Calculated degree of spin polarisation near the Fermi level, mean nearest-neighbour distance and maximum atomic spin moment for crystals of two elements

I calculated the degree of spin polarisation near the Fermi level, mean nearest-neighbour distance and maximum atomic spin moment of 6 crystals of two elements with PBEsol, using GPAW, and the values are collected in the table below.

| crystal | degree of spin polarisation (%) | mean nearest-neighbour distance (Å) | max. spin moment of an atom (μB) |
|---|---|---|---|
| VC (WC type) | 11.2 | 2.0983 | 0.5 |
| Fe4Ni (C2/m) | 16.9 | 2.4209 | 2.4 |
| CoRu (CsCl type) | 51.9 | 2.5020 | 1.3 |
| GaCo (P6/mmm) | 69.2 | 2.4431 | 0.7 |
| Ta2Co (antifluorite) | 12.8 | 2.5454 | 0.5 |
| FeSi (P6/mmm) | 61.4 | 2.3704 | 1.2 |

I can't find any clear relation between degree of spin polarisation near the Fermi level and mean nearest-neighbour distance in this table.